**Progress table: density and volume per atom of elemental crystals**

In this round I calculated density and volume per atom for 6 elemental crystals using VASP with HSE03, and I list the values here.

\begin{tabular}{lrr}
\hline
crystal & density (g/cm³) & volume per atom (Å³) \\
\hline
Mg (hcp) & 1.8 & 22.9 \\
Si (P6\_3/mmc) & 2.3 & 20.1 \\
Al (fcc) & 2.7 & 16.4 \\
C (diamond) & 3.6 & 5.6 \\
Ag (fcc) & 9.9 & 18.1 \\
Pt (fcc) & 21.6 & 15.0 \\
\hline
\end{tabular}

On the whole, a lower density is mostly found in the crystals whose volume per atom is larger. I note an exception in Ag compared with Al: its volume per atom is larger (18.1 Å³ versus 16.4 Å³), while its density is higher (9.9 g/cm³ versus 2.7 g/cm³). I find Ag to be the denser crystal despite its larger volume per atom. Its atoms are heavier on average (107.87 u for Ag, 26.98 u for Al), and because density is the mean atomic mass divided by the volume per atom, the heavier atoms more than make up for the extra room. Pt comes out with the highest density in the table, 21.6 g/cm³, while the lowest density, 1.8 g/cm³, belongs to Mg.